For 10 crystals that contain chlorine, I calculated the effective electron mass and band gap with LAK, using VASP 6.6.1. The values are collected below.

| crystal | electron mass (mₑ) | band gap (eV) |
|---|---|---|
| CsCdCl3 (cubic perovskite) | 0.289 | 2.852 |
| SnPbBiSbCl2O4 (Cm) | 0.425 | 2.305 |
| LaClO (P4/nmm) | 0.775 | 4.721 |
| K5PS4Cl2 (Amm2) | 0.550 | 3.044 |
| K4ICl3 (Pm-3m) | 0.416 | 5.054 |
| K2PdCl4 (P4/mmm) | 1.001 | 1.554 |
| Rb2ClF (P4/mmm) | 0.474 | 5.272 |
| RbCl (rock salt) | 0.429 | 5.452 |
| KHCl2 (I4/mcm) | 0.427 | 6.341 |
| Cs2Cd2Br5Cl (I4/mmm) | 0.221 | 1.802 |

At the upper end of the band gap values is KHCl2 with 6.341 eV. At the lower end is K2PdCl4 with 1.554 eV. In this set of crystals, the effective electron mass and the band gap do not appear to be related in any clear way. With effective electron masses of 0.425 mₑ and 0.429 mₑ, SnPbBiSbCl2O4 and RbCl hardly differ in this respect, whereas their band gaps of 2.305 eV and 5.452 eV do.